Here are calculated values for 6 crystals of the Cu3Au type, covering volume per atom, entropy at 298 K, linear thermal expansion coefficient at 300 K and Grüneisen parameter, obtained with PBEsol using VASP.

| crystal | volume per atom (Å³) | entropy at 298 K (J/(K·mol of atoms)) | linear thermal expansion at 300 K (×10⁻⁶/K) | Grüneisen parameter at 300 K |
|---|---|---|---|---|
| ZrAl3 | 16.894 | 25 | 11 | 1.66 |
| Cu3Au | 12.828 | 36 | 14 | 2.24 |
| YPt3 | 16.760 | 39 | 10 | 2.34 |
| InAg3 | 17.738 | 45 | 20 | 2.71 |
| AgIr3 | 14.620 | 40 | 9 | 2.97 |
| CdAu3 | 17.535 | 49 | 18 | 3.31 |

Of all the entries, InAg3 shows the largest volume per atom (17.738 Å³) and Cu3Au the smallest (12.828 Å³). As a rough rule in this table, the volume per atom is larger for crystals whose linear thermal expansion coefficient at 300 K is larger, although not every pair follows it. This does not hold for Cu3Au and YPt3: the linear thermal expansion coefficient at 300 K of Cu3Au is larger (14 ×10⁻⁶/K compared with 10 ×10⁻⁶/K), but its volume per atom is smaller, 12.828 Å³ against 16.760 Å³.